Computed band gaps for crystals of three elements

For 10 crystals of three elements, the table reports the band gaps as calculated with TPSS in VASP. Before these calculations, a relaxation with PBE+D3(BJ) fixed the crystal structures. Unlike the other columns, the mean atomic mass follows directly from the formula, not from the calculations.

```
crystal	band gap (eV)	mean atomic mass (u)
B5SbP6 (Amm2)	0.00	30.14
ReSeS (R3m)	0.00	99.08
NaHS (Pbcm)	3.47	18.69
In4Se3S (P3m1)	0.54	91.03
MoSeS (R3m)	0.65	68.99
Al4Se3S (P3m1)	1.33	47.11
Ga4Se3S (P3m1)	1.06	68.48
In2SeS (P3m1)	0.64	85.17
ZrSeS (P3m1)	0.47	67.42
Ti3MoS8 (P-6m2)	0.00	41.34
```

The band gap drops steadily along Al4Se3S 1.33 eV, Ga4Se3S 1.06 eV, In4Se3S 0.54 eV, where a single element descends its group. The mean atomic mass and the band gap show no clear relation in this table.